Overview of volume per atom and formation energy in crystals of four elements

MACE calculations at the MACE-MPA-0 level provide the volume per atom and formation energy listed here for 9 crystals of four elements.

```
crystal             volume per atom (Å³)  formation energy (eV/atom)
Ba2YCu3O7 (Pmmm)                    13.8                      -1.945
NbW4Si9Ge (I4mm)                    13.9                      -0.337
Ni4Ir4Si5Ge3 (Pm)                   14.0                      -0.492
Nb2AlCo7Mo3 (R3m)                   12.8                      -0.104
Hf2Ti2CN (Pm)                       14.3                      -0.967
Hf2Si3GeN8 (Pm)                     12.7                      -0.969
Ba2LaRuO6 (C2/m)                    16.1                      -2.521
MgBe3Ge4P8 (C2)                     18.8                      -0.248
Mg2TiGeO6 (P4/mmm)                  10.8                      -2.232
```

With 18.8 Å³, MgBe3Ge4P8 has the largest volume per atom listed, while Mg2TiGeO6 has the smallest at 10.8 Å³. In these data, volume per atom and formation energy do not appear to be related in any clear way.